This table holds calculated gap between filled and empty levels, outward shift of the neighbours, defect formation energy and maximum shift of a host atom of 13 point defects in crystals that contain selenium. Method: PBEsol, program: VASP.

| crystal | crystal structure | defect | gap between filled and empty levels (eV) | mean outward shift of neighbours (Å) | defect formation energy (eV) | max. shift of a host atom (Å) |
|---|---|---|---|---|---|---|
| LaCuSeO | P4/nmm | La vacancy, cell of 31 atoms | 0.00 | 0.222 | 8.6 | 0.22 |
| Pb2SeS | P4/mmm | S vacancy, cell of 31 atoms | 0.00 | -0.071 | 2.1 | 0.45 |
| BiSb3Te2Se4 | – | Sb vacancy (site 3 of 3), sheet, cell of 19 atoms | 0.00 | -0.046 | 2.4 | 0.25 |
| PbSe | rock salt | Pb vacancy, cell of 31 atoms | 0.00 | 0.026 | 2.4 | 0.07 |
| Cd3HgSe4 | P-43m | Cd vacancy, cell of 31 atoms | 0.00 | -0.261 | 3.1 | 0.26 |
| Cd3TeSe2 | P3m1 | Cd vacancy (site 6 of 6), cell of 35 atoms | 0.00 | -0.149 | 3.1 | 0.32 |
| Hg4Te3Se | P-43m | Se-on-Hg antisite, cell of 32 atoms | 0.03 | 0.050 | 1.3 | 0.30 |
| Ga4SnSe7 | Pc | Se vacancy (site 6 of 7), cell of 23 atoms | 0.38 | -0.398 | 2.1 | 0.50 |
| Cd3SeS2 | Imm2 | S-on-Se antisite, cell of 30 atoms | 0.80 | -0.087 | -0.1 | 0.09 |
| SeS | C2 | Se-on-S antisite (site 2 of 2), cell of 24 atoms | 1.01 | 0.043 | -0.2 | 0.06 |
| In2Se3 | P6_1 | Se vacancy (site 3 of 3), cell of 29 atoms | 1.06 | -0.109 | 0.4 | 0.72 |
| MgCd4Te2Se3 | Cm | Te vacancy (next to 4 Cd), cell of 29 atoms | 1.25 | -0.427 | 2.3 | 0.86 |
| ZnCdSe2 | P-4m2 | Se vacancy, cell of 31 atoms | 1.28 | -0.131 | 2.7 | 0.73 |

Of all crystals here, the Te vacancy in MgCd4Te2Se3 has the largest maximum shift of a host atom and the Se-on-S antisite in SeS the smallest. The maximum shift of a host atom and the outward shift of the neighbours tend to move in opposite directions: a larger maximum shift of a host atom mostly comes with a smaller outward shift of the neighbours. Compare the Se-on-Hg antisite in Hg4Te3Se and the S-on-Se antisite in Cd3SeS2: the maximum shift of a host atom is larger for the Se-on-Hg antisite in Hg4Te3Se (0.30 Å, against 0.09 Å), but the outward shift of the neighbours is larger (0.050 Å, against -0.087 Å). The S vacancy in Pb2SeS is also an exception. Its maximum shift of a host atom is larger than that of the Cd vacancy in Cd3HgSe4 (0.45 Å against 0.26 Å), yet its outward shift of the neighbours is larger (-0.071 Å against -0.261 Å). Defect energies are for neutral defects, with atoms exchanged with the pure elements.